## Crystals of space group Immm that contain oxygen: mean nearest-neighbour distance and density from calculation

The values in the table are the mean nearest-neighbour distance and density of 12 crystals of space group Immm that contain oxygen, each calculated with MACE-MPA-0 in MACE.

| crystal | mean nearest-neighbour distance (Å) | density (g/cm³) |
|---|---|---|
| Sr3Cd2O5 | 2.2936 | 5.660 |
| Th2CeO6 | 2.3928 | 8.985 |
| Ir3WO8 | 1.9997 | 10.784 |
| Ca2PdO3 | 2.1098 | 4.824 |
| Ge3SnO8 | 1.9220 | 6.151 |
| Ca2MgO3 | 2.2640 | 3.321 |
| TaNbRu2O8 | 2.0179 | 7.172 |
| ZrHf2O6 | 2.1995 | 9.073 |
| Na2NiO2 | 2.1110 | 3.379 |
| TiGe3O8 | 1.9068 | 5.470 |
| GeSnO4 | 1.9502 | 6.336 |
| HfSi2GeO8 | 1.8377 | 6.310 |

The density ranged from 3.321 g/cm³ for Ca2MgO3 to 10.784 g/cm³ for Ir3WO8. No clear link between the mean nearest-neighbour distance and the density emerged from these values. The mean nearest-neighbour distance hardly separated Ir3WO8 from TaNbRu2O8 (1.9997 Å against 2.0179 Å). The density did, at 10.784 g/cm³ against 7.172 g/cm³.